**Crystals of three elements: density and mean nearest-neighbour distance**

For 12 crystals of three elements the table gives density and mean nearest-neighbour distance. The numbers were calculated with PBE+D3(BJ), run in CP2K. Mean atomic mass is read off the composition, so it is not a result of the runs.

```
crystal,structure,mean atomic mass (u),density (g/cm³),mean nearest-neighbour distance (Å)
InCuO2,P6_3/mmc,53,6.17,1.9402
HgCdSe2,P3m1,118,6.64,2.6701
LiAlTe2,I-42d,72,4.16,2.6404
KNaCl2,R-3m,33,2.11,2.9173
Cu2PI,P3m1,71,5.47,2.3099
Si3Ge5Sn4,Cm,77,4.89,2.4825
Si2N2O,Cmc2_1,20,2.81,1.6711
Ga3AlN4,Pm,37,5.34,1.9298
SrAgAs,P6_3/mmc,90,6.13,2.8520
In2AsP,P3m1,84,5.10,2.5897
NaHF2,R-3m,15,2.09,1.4455
Bi4Te3S3,R3m,131,7.38,2.9643
```

Looking at mean nearest-neighbour distance, the range runs from 1.4455 Å for NaHF2 up to 2.9643 Å for Bi4Te3S3. On the whole, the crystals with a higher mean atomic mass are also the ones with a larger mean nearest-neighbour distance. Take Si3Ge5Sn4 and KNaCl2: the mean atomic mass is higher for Si3Ge5Sn4 (77 u against 33 u), but the mean nearest-neighbour distance is smaller (2.4825 Å against 2.9173 Å).